Using VASP with r2SCAN, we computed the minimum direct gaps of 9 crystals of four elements, and the table reports the results. The mean atomic mass needs no calculation, since it follows from the chemical formula alone.

```
crystal,structure,mean atomic mass (u),minimum direct gap (eV)
Na2TaNbO6,R3,41.58,3.27
AlGa4InN6,Cm,42.06,2.12
Sc3Ga3In2N8,Pm,42.86,1.70
AlCuSeS,Pmm2,50.39,1.56
KAgGeS3,P2_1,52.63,2.41
Ca6Sb3Br2Cl,P31m,66.75,1.88
Zn3CdHgS5,R3m,66.94,1.17
Ba2Sr2P2O,I4/mmm,75.41,0.93
LaTa2AlSe8,C2,96.63,0.75
```

The minimum direct gap ranges from 0.75 eV for LaTa2AlSe8 to 3.27 eV for Na2TaNbO6. The minimum direct gap and the mean atomic mass broadly move in opposite directions: a larger minimum direct gap usually goes with a lower mean atomic mass. Compared with Sc3Ga3In2N8, KAgGeS3 has a larger minimum direct gap (2.41 eV versus 1.70 eV) but a mean atomic mass that is higher (52.63 u versus 42.86 u), contrary to the general tendency.